### Films with (10-10) faces and their calculated work function and mean nearest-neighbour distance

The table below lists the work function and mean nearest-neighbour distance of 12 films with (10-10) faces, which we calculate with PBEsol in the unnamed plane-wave code.

| crystal | crystal structure | film | work function (eV) | mean nearest-neighbour distance (Å) |
|---|---|---|---|---|
| AlAgO2(10-10) | R-3m | 4.2 Å | 5.593 | 1.91 |
| CoS(10-10) | NiAs type | 5.7 Å | 5.314 | 2.22 |
| IrMo(10-10) | R-3m | 4.7 Å | 4.886 | 2.52 |
| NbMoAs2(10-10) | P-3m1 | 14.4 Å | 4.628 | 2.51 |
| InNi3(10-10) | P6_3/mmc | 13.7 Å | 4.498 | 2.47 |
| Al3CoNi2(10-10) | P-3m1 | 14.0 Å | 4.476 | 2.41 |
| CaAlGa(10-10) | – | 8 Å, Al at the surface | 4.459 | 2.81 |
| Zn2Al7(10-10) | P-31m | 4.2 Å | 4.350 | 2.78 |
| Cu3AuSn4(10-10) | P-3m1 | 7.2 Å | 4.281 | 2.57 |
| ScAgGe(10-10) | P-62m | 3.9 Å | 4.207 | 2.66 |
| Nb2Al3Ni(10-10) | P6_3/mmc | 13.3 Å | 4.137 | 2.55 |
| Sr3P2(10-10) | P-3m1 | 13.2 Å | 3.521 | 2.98 |

Crystals with a larger mean nearest-neighbour distance tend to have a smaller work function, though the relation is not strict. The tendency does not hold for CaAlGa(10-10) and Nb2Al3Ni(10-10). With 2.81 Å against 2.55 Å, CaAlGa(10-10) has the larger mean nearest-neighbour distance, yet its work function is larger: 4.459 eV against 4.137 eV. The mean nearest-neighbour distance ranges from 1.91 Å for AlAgO2(10-10) to 2.98 Å for Sr3P2(10-10).